Here are 17 films with (110) faces that contain silver, each with its surface energy and density of states near the Fermi level as calculated by PBE. The calculations were run in Quantum ESPRESSO.

| crystal | crystal structure | film | surface energy (J/m²) | DOS within 0.2 eV of the Fermi level (states/eV per atom) |
|---|---|---|---|---|
| In2AgSn(110) | P4/mmm | 7.0 Å | 0.382 | 0.46 |
| AlNiAg(110) | I4mm | 6.4 Å | 1.181 | 0.41 |
| Al3Ag(110) | P2/c | 14.3 Å | 0.891 | 0.33 |
| Mg4CdAg5(110) | P4/mmm | 7.1 Å | 0.752 | 0.36 |
| LiAg(110) | CsCl type | 11.2 Å | 0.604 | 0.31 |
| SrAg2(110) | Imma | 4.1 Å | 0.678 | 0.34 |
| NiAg2Pd(110) | Pmmm | 4.6 Å | 1.011 | 1.08 |
| Ti2Ag(110) | I4/mmm | 10.4 Å | 1.846 | 1.51 |
| Al2CoAg(110) | P4/mmm | 6.1 Å | 1.444 | 0.64 |
| AgAu(110) | P4/mmm | 6.2 Å | 0.910 | 0.38 |
| MnGaNiAg(110) | P4mm | 8.1 Å | 1.156 | 0.67 |
| CoCu2Ag(110) | P4/mmm | 3.8 Å | 1.291 | 0.64 |
| Ag(110) | fcc | 11.7 Å | 0.874 | 0.33 |
| LiInAg2(110) | Heusler | 9.4 Å | 0.659 | 0.34 |
| Al2AgPd(110) | Heusler | 11.1 Å | 0.817 | 0.28 |
| NiCuAgSn(110) | F-43m | 8.9 Å | 0.722 | 0.46 |
| AlAgRhRu(110) | F-43m | 8.7 Å | 1.501 | 1.44 |

There is a general tendency in the table for a higher surface energy to go along with a higher density of states near the Fermi level. One exception is Al3Ag(110). Its surface energy of 0.891 J/m² is higher than the 0.382 J/m² of In2AgSn(110), but its density of states near the Fermi level, at 0.33 states/eV per atom, is lower than that of In2AgSn(110), at 0.46 states/eV per atom. The highest density of states near the Fermi level belongs to Ti2Ag(110) (1.51 states/eV per atom), while Al2AgPd(110) has the lowest (0.28 states/eV per atom).